Computed formation energy and mean nearest-neighbour distance of crystals that contain lithium

For 12 crystals that contain lithium, PBEsol calculations in the unnamed code yield the formation energy and mean nearest-neighbour distance shown in the table.

```
crystal,formation energy (eV/atom),mean nearest-neighbour distance (Å)
Li2TaNbP2I2 (P-6m2),-0.4853,2.5595
LiCuS (P-42m),-0.7372,2.3734
Li4Cu3AgS4 (I-42m),-0.7159,2.3992
LiGaAs (P6_3/mmc),-0.3252,2.6904
LiCr3O8 (Pnnm),-1.9094,1.6911
LiGaS2 (Amm2),-0.9528,2.3298
LiCuHgPbTe4 (I-4),-0.2214,2.6379
LiYO2 (P6_3/mmc),-2.8882,1.8980
LiHf4CuS8 (F-43m),-1.4823,2.3564
Ca2LiReO6 (Fm-3m),-2.3387,2.0389
LiCuO (I4/mmm),-1.2018,1.8692
Li12Mn4SO11 (Amm2),-1.7527,1.8913
```

A higher formation energy usually goes with a larger mean nearest-neighbour distance in this set. Compare LiCuO and Ca2LiReO6. The formation energy of LiCuO is higher, −1.2018 eV/atom against −2.3387 eV/atom, yet its mean nearest-neighbour distance of 1.8692 Å is smaller than the 2.0389 Å of Ca2LiReO6. The mean formation energy is −2.0182 eV/atom over the 5 crystals that contain oxygen and −0.7029 eV/atom over the others.